## Table of computed density and density of states near the Fermi level for crystals of space group Pmc2_1

This table gives calculated values of the density and density of states near the Fermi level for 11 crystals of space group Pmc2_1. The calculations used PBE and were carried out in VASP 6.6.1. Of the quantities listed, the mean atomic mass alone is taken from the formula and not from the calculations.

```
crystal,density (g/cm³),DOS within 0.2 eV of the Fermi level (states/eV per atom),mean atomic mass (u)
PtIrGe2,13.50,0.17,133
PdIrGe2,11.32,0.19,111
CoPtGe2,11.07,0.28,100
NiPdSiGe,7.65,0.29,66
TaNbN2,9.62,0.30,75
CoPdSi2,6.92,0.30,55
CoAuSi2,9.09,0.33,78
ZrNbSi2,6.02,0.48,60
Te,6.36,0.55,128
ZnCuTe2,5.80,0.58,96
ZrVSi2,5.25,0.67,50
```

The highest density in the table belongs to PtIrGe2, with 13.50 g/cm³. The lowest density is that of ZrVSi2, with 5.25 g/cm³. As a rule, though with some deviations, the crystals whose density is higher are those whose density of states near the Fermi level is lower. TaNbN2 and NiPdSiGe do not follow the tendency. The density is 9.62 g/cm³ for TaNbN2 and 7.65 g/cm³ for NiPdSiGe, so higher for TaNbN2, while the density of states near the Fermi level of TaNbN2 (0.30 states/eV per atom) is higher than that of NiPdSiGe (0.29 states/eV per atom). Among the crystals in the table, 4 contain germanium. Their mean density is 10.88 g/cm³, compared with 7.01 g/cm³ for the remainder.